Crystals that contain aluminium: computed maximum atomic spin moment and volume per atom

I calculated the maximum atomic spin moment and volume per atom of 12 crystals that contain aluminium with PBE+U in VASP. The results are in the table. The mean atomic mass in the table is not a calculated result. It follows from the formula.

```
crystal,structure,max. spin moment of an atom (μB),volume per atom (Å³),mean atomic mass (u)
SrAl2Fe2O6,I4cm,3.7,15.10,32
Gd3AlSe2S4,Cmc2_1,6.9,24.84,78
GdAl8Fe4,I4/mmm,7.0,14.73,46
AlGaCo2O5,P6_3/mmc,2.7,11.02,33
Li6EuAl6,C2/m,6.7,18.10,27
MnAlCuF6,P-31c,4.7,12.12,29
Gd2Al2Re3B4,C2/c,6.9,14.33,88
AlNi3B6O15,R3,1.5,10.83,20
GdAl4Ni,Cmcm,6.9,17.51,54
Eu10AlGa3Ru6,R3,6.8,25.40,118
Gd6Al8Ga8Pd7,Fm-3m,7.0,18.49,85
CrAl2CoO6,R3,2.9,9.13,26
```

Of the crystals in the table, Eu10AlGa3Ru6 has the largest volume per atom, 25.40 Å³, and CrAl2CoO6 the smallest volume per atom, 9.13 Å³. On the whole, the volume per atom is larger where the mean atomic mass is higher. Compare Gd2Al2Re3B4 with Li6EuAl6: mean atomic mass 88 u against 27 u, volume per atom 14.33 Å³ against 18.10 Å³. The mean atomic mass of Gd2Al2Re3B4 is higher, and still its volume per atom is smaller. Averaged over the 4 crystals that contain oxygen, the volume per atom is 11.52 Å³, against 18.19 Å³ for the rest.